# Computed values of surface energy and mean nearest-neighbour distance for films that contain gallium

The following values of surface energy and mean nearest-neighbour distance were obtained from SevenNet-l3i5 calculations in SevenNet 0.13.0 for 14 films that contain gallium.

```
crystal            crystal structure    film  surface energy (J/m²)  mean nearest-neighbour distance (Å)
Ca3Al2GaSb(100)                 Imm2  10.8 Å                   0.58                                2.876
Al2Ga(100)                      C2/m   7.0 Å                   0.44                                2.825
GaInSb2(11-20)                  P3m1   9.1 Å                   0.30                                2.714
Al5GaSb6(010)                     Cm  19.8 Å                   0.48                                2.673
GaAlSb2(11-20)                  P3m1   6.6 Å                   0.39                                2.643
Ga2InSb2As(11-20)               P3m1   6.6 Å                   0.35                                2.600
AlGa2Sb2As(11-20)               P3m1   6.4 Å                   0.45                                2.560
Ga3Os(001)                  P4_2/mnm  16.9 Å                   0.97                                2.475
GaInP2(110)                    I-42d   4.0 Å                   0.53                                2.371
Al2Ga3AsP4(100)                 Imm2   5.9 Å                   0.80                                2.363
GaCo2As(001)                    P2_1   9.4 Å                   0.93                                2.341
GaInN2(010)                       Cm   8.5 Å                   1.24                                1.980
Ga2O3(010)                      Pbcn  10.0 Å                   1.35                                1.934
AlGaCu2O4(11-20)               P-3m1   4.4 Å                   1.09                                1.836
```

The largest mean nearest-neighbour distance in the table belongs to Ca3Al2GaSb(100), at 2.876 Å, and the smallest to AlGaCu2O4(11-20), at 1.836 Å. The surface energy broadly runs against the mean nearest-neighbour distance: where the mean nearest-neighbour distance is larger, the surface energy is mostly lower. An exception is found in Ca3Al2GaSb(100) and Ga2InSb2As(11-20): although the mean nearest-neighbour distance of Ca3Al2GaSb(100) is larger (2.876 Å against 2.600 Å), its surface energy is higher than that of Ga2InSb2As(11-20) (0.58 J/m² against 0.35 J/m²).